For 6 crystals that contain lithium, band gaps were calculated with MVS in VASP and are given in the table. Before these calculations, the structures had been relaxed with r2SCAN. The mean atomic mass was not calculated but followed from the formula.

```
crystal     structure  band gap (eV)  mean atomic mass (u)
LiZnSb   half-Heusler            1.7                    65
LiZnAs   half-Heusler            1.8                    49
LiGaS2          I-42d            4.2                    35
LiZnP    half-Heusler            1.7                    34
LiZnN    half-Heusler            1.4                    29
LiO          P6_3/mmc            2.8                    11
```

The data gave no sign of a clear link between band gap and mean atomic mass.